### The volume per atom and band gap of crystals of space group Pnma

For 14 crystals of space group Pnma, the volume per atom and band gap were calculated with r2SCAN using the unnamed plane-wave code and are given below.

\begin{tabular}{lrr}
\hline
crystal & volume per atom (Å³) & band gap (eV) \\
\hline
BaCaPb4 & 33.933 & 0.00 \\
CsCSN & 26.704 & 4.76 \\
CaGaPt & 19.802 & 0.00 \\
CuAsS & 19.271 & 0.00 \\
Ba2GeO4 & 16.947 & 5.00 \\
Ba2SiO4 & 15.985 & 5.40 \\
PdSi & 14.763 & 0.00 \\
Al2Os & 13.944 & 0.00 \\
Al2Ru & 13.847 & 0.00 \\
SrMgO2 & 13.806 & 4.38 \\
RhSi & 13.650 & 0.00 \\
LaScO3 & 13.320 & 4.50 \\
LaRhO3 & 12.535 & 0.84 \\
NaMnPO4 & 11.816 & 2.97 \\
\hline
\end{tabular}

The data give no clear link between the volume per atom and the band gap. A mean volume per atom of 22.288 Å³ is found for the 3 crystals that contain barium, against 15.769 Å³ for all others. A nearly equal volume per atom does not imply a similar band gap: Al2Os and SrMgO2 show 13.944 Å³ and 13.806 Å³, but 0.00 eV and 4.38 eV. Among these crystals, the volume per atom of BaCaPb4 is largest, at 33.933 Å³. That of NaMnPO4 is smallest, at 11.816 Å³.